Calculated surface energy and mean nearest-neighbour distance of films with (110) faces

Below are the surface energy and mean nearest-neighbour distance of 18 films with (110) faces. All values come from PET-MAD-S 1.6 calculations run in UPET.

```json
[
  {"crystal": "AlSb(110)", "crystal structure": "zinc blende", "film": "17.6 Å", "surface energy (J/m²)": 0.66, "mean nearest-neighbour distance (Å)": 2.664},
  {"crystal": "Sn(110)", "crystal structure": "I4/mmm", "film": "5.0 Å", "surface energy (J/m²)": 0.23, "mean nearest-neighbour distance (Å)": 3.108},
  {"crystal": "MoSi2(110)", "crystal structure": "I4/mmm", "film": "9.0 Å", "surface energy (J/m²)": 2.19, "mean nearest-neighbour distance (Å)": 2.531},
  {"crystal": "LaBi2(110)", "crystal structure": "Cmce", "film": "9.2 Å", "surface energy (J/m²)": 0.82, "mean nearest-neighbour distance (Å)": 3.155},
  {"crystal": "InP(110)", "crystal structure": "zinc blende", "film": "16.6 Å", "surface energy (J/m²)": 0.72, "mean nearest-neighbour distance (Å)": 2.536},
  {"crystal": "TiNbCN(110)", "crystal structure": "P4/mmm", "film": "8.8 Å", "surface energy (J/m²)": 1.35, "mean nearest-neighbour distance (Å)": 2.102},
  {"crystal": "Hf5C2N3(110)", "crystal structure": "I4/mmm", "film": "4.5 Å", "surface energy (J/m²)": 1.78, "mean nearest-neighbour distance (Å)": 2.218},
  {"crystal": "LiAl(110)", "crystal structure": "Fd-3m", "film": "11.2 Å", "surface energy (J/m²)": 0.81, "mean nearest-neighbour distance (Å)": 2.712},
  {"crystal": "AlIn6(110)", "crystal structure": "C2/m", "film": "9.6 Å", "surface energy (J/m²)": 0.37, "mean nearest-neighbour distance (Å)": 2.935},
  {"crystal": "Pd(110)", "crystal structure": "fcc", "film": "11.1 Å", "surface energy (J/m²)": 1.84, "mean nearest-neighbour distance (Å)": 2.705},
  {"crystal": "Zr2CN(110)", "crystal structure": "P4/mmm", "film": "6.9 Å", "surface energy (J/m²)": 1.70, "mean nearest-neighbour distance (Å)": 2.270},
  {"crystal": "GaInSe2(110)", "crystal structure": "P4/mmm", "film": "11.5 Å", "surface energy (J/m²)": 0.26, "mean nearest-neighbour distance (Å)": 2.726},
  {"crystal": "Ra(110)", "crystal structure": "bcc", "film": "14.3 Å", "surface energy (J/m²)": 0.23, "mean nearest-neighbour distance (Å)": 4.602},
  {"crystal": "LiCdAg2(110)", "crystal structure": "Heusler", "film": "9.4 Å", "surface energy (J/m²)": 0.73, "mean nearest-neighbour distance (Å)": 2.789},
  {"crystal": "KI(110)", "crystal structure": "CsCl type", "film": "9.2 Å", "surface energy (J/m²)": 0.16, "mean nearest-neighbour distance (Å)": 3.664},
  {"crystal": "VMn(110)", "crystal structure": "CsCl type", "film": "4.0 Å", "surface energy (J/m²)": 3.49, "mean nearest-neighbour distance (Å)": 2.353},
  {"crystal": "Ac(110)", "crystal structure": "fcc", "film": "7.8 Å", "surface energy (J/m²)": 0.68, "mean nearest-neighbour distance (Å)": 3.878},
  {"crystal": "ScN(110)", "crystal structure": "rock salt", "film": "11.1 Å", "surface energy (J/m²)": 3.07, "mean nearest-neighbour distance (Å)": 2.157}
]
```

Looking across the table, surface energy tends to fall as mean nearest-neighbour distance rises, although the trend is not strict. Against this trend, LaBi2(110) has a larger mean nearest-neighbour distance than AlSb(110) (3.155 Å and 2.664 Å), but its surface energy of 0.82 J/m² is higher than the 0.66 J/m² of AlSb(110).

One more exception appears for MoSi2(110) and TiNbCN(110). Even though MoSi2(110) has the larger mean nearest-neighbour distance, 2.531 Å versus 2.102 Å for TiNbCN(110), the surface energy of MoSi2(110) is higher, with 2.19 J/m² versus 1.35 J/m². Close in mean nearest-neighbour distance, at 2.705 Å and 2.726 Å, Pd(110) and GaInSe2(110) still lie well apart in surface energy, with 1.84 J/m² and 0.26 J/m². Of the crystals listed, 4 contain nitrogen. Their mean surface energy is 1.98 J/m², while the remaining ones average 0.94 J/m².